The table below lists the substitution energy and maximum gap near the Fermi level of 13 niobium-doped crystals that contain oxygen, calculated at the PBE level with CP2K 2026.2.

| crystal | crystal structure | defect | substitution energy (eV) | max. gap near the Fermi level (eV) |
|---|---|---|---|---|
| Ba4Ti2PtO10 | Cmce | Nb-doped, cell of 34 atoms | 1.7 | 1.11 |
| Ba2TiSnO6 | Fm-3m | Nb-doped, cell of 40 atoms | 1.5 | 2.40 |
| BaTiO3 | Amm2 | Nb-doped, +0.5% biaxial strain in the (001) plane, cell of 30 atoms | 1.4 | 1.89 |
| TiO2 | P4_2/mnm | Nb-doped, cell of 24 atoms | 1.4 | 1.90 |
| TiGeO4 | Cmmm | Nb-doped, cell of 24 atoms | 1.4 | 1.11 |
| TiGe2SnO6 | R3m | Nb-doped, cell of 40 atoms | 1.3 | 1.29 |
| LiTaO3 | R3c | Nb-doped, cell of 40 atoms | 1.3 | 3.62 |
| LuTaO4 | P2/c | Nb-doped, cell of 24 atoms | 1.0 | 3.77 |
| TaNO | P2_1/c | Nb-doped, cell of 24 atoms | 0.9 | 1.90 |
| LaLuTa2O8 | C2 | Nb-doped, cell of 24 atoms | 0.9 | 3.64 |
| WTeO6 | R-3 | Nb-doped, +1% biaxial strain in the (0001) plane, cell of 32 atoms | 0.7 | 1.49 |
| WO3 | Im-3 | Nb-doped, cell of 32 atoms | 0.6 | 0.56 |
| SnO2 | I4_1/amd | Nb-doped, cell of 30 atoms | −4.0 | 1.31 |

Within this table, the maximum gap near the Fermi level and the substitution energy show no clear relation to each other. While the maximum gap near the Fermi level hardly differs between Nb-doped TiGe2SnO6 (1.29 eV) and Nb-doped SnO2 (1.31 eV), the substitution energy does, being 1.3 eV for the former and −4.0 eV for the latter. Among the crystals in the table, Nb-doped LuTaO4 has the largest maximum gap near the Fermi level (3.77 eV), whereas Nb-doped WO3 has the smallest (0.56 eV).